Calculations were carried out with VASP 6.6.1 at the rVV10 level for 6 crystals of space group C2/m that contain oxygen. The band gap and density obtained are listed below. The mean atomic mass is not a result of the calculations but follows directly from the chemical formula.

| crystal | band gap (eV) | mean atomic mass (u) | density (g/cm³) |
|---|---|---|---|
| CoH2O2 | 0.345 | 18.6 | 3.805 |
| MnH2O2 | 0.714 | 17.8 | 3.299 |
| NiH2O2 | 1.094 | 18.5 | 3.918 |
| O | 1.085 | 16.0 | 1.600 |
| Li5TaO5 | 3.677 | 26.9 | 4.470 |
| Ga2O3 | 1.709 | 37.5 | 5.601 |

A larger band gap is, in most cases, accompanied by a higher density. O goes against this: its band gap is larger than that of CoH2O2 (1.085 eV against 0.345 eV), yet its density is lower (1.600 g/cm³ against 3.805 g/cm³).

The largest band gap in the table is found for Li5TaO5 (3.677 eV), and the smallest for CoH2O2 (0.345 eV). Averaged over the 3 crystals that contain hydrogen, the band gap is 0.718 eV. For the remaining crystals, the average is 2.157 eV. Although NiH2O2 and O have almost equal band gaps (1.094 eV and 1.085 eV), a clear difference in the density is found, with 3.918 g/cm³ against 1.600 g/cm³.